Computed elastic constant C11, elastic constant C33, elastic constant C44 and lattice parameter a across crystals of space group P4/nmm that contain sulfur

We report the elastic constant C11, elastic constant C33, elastic constant C44 and lattice parameter a of 8 crystals of space group P4/nmm that contain sulfur. The values were obtained from MACE-MPA-0 calculations in MACE.

| crystal | C11 (GPa) | C33 (GPa) | C44 (GPa) | a (Å) |
|---|---|---|---|---|
| ZrSiS | 286.97 | 254.23 | 109.35 | 3.5809 |
| LiGdSO | 174.92 | 104.91 | 12.49 | 3.8776 |
| LaFePS | 172.70 | 198.63 | 61.51 | 3.9272 |
| LiNdSO | 165.85 | 108.66 | 33.77 | 3.9588 |
| LaCoPS | 157.99 | 174.55 | 64.11 | 3.9617 |
| GdSeS | 136.30 | 142.39 | 37.42 | 4.0023 |
| LaCuPS | 128.39 | 134.16 | 55.22 | 4.1124 |
| NaLaSO | 116.44 | 100.09 | 22.17 | 4.1260 |

Of all crystals listed, NaLaSO has the largest lattice parameter a (4.1260 Å), while ZrSiS has the smallest lattice parameter a (3.5809 Å). Ranking the crystals by lattice parameter a gives the opposite sequence to ranking them by elastic constant C11, without exception. Separating the 4 crystals that contain lanthanum from the rest gives mean lattice parameter a values of 4.0318 Å and 3.8549 Å, respectively.